Crystals of space group Pmma that contain molybdenum: density and volume per atom

The following table gathers calculated density and volume per atom for 7 crystals of space group Pmma that contain molybdenum. The calculations were performed in UPET at the PET-MAD-S 1.6 level. The column giving the mean atomic mass is derived from the formula, not from the calculations.

```
crystal  density (g/cm³)  volume per atom (Å³)  mean atomic mass (u)
VMoC2                7.2                   9.9                  42.7
WMoO6                5.5                  14.1                  47.0
IrMoO5               7.6                  11.5                  52.6
NiMo                 9.9                  12.9                  77.3
WMo3                12.3                  15.9                 117.9
IrMo                16.2                  14.8                 144.1
PtMo                16.0                  15.1                 145.5
```

The volume per atom is largest for WMo3, with 15.9 Å³, and smallest for VMoC2, with 9.9 Å³. On the whole, crystals with a larger volume per atom also have a higher mean atomic mass, though the tendency is not without exceptions. Compare WMoO6 with IrMoO5: the volume per atom is larger for WMoO6 (14.1 Å³, against 11.5 Å³), whereas the mean atomic mass is lower (47.0 u, against 52.6 u).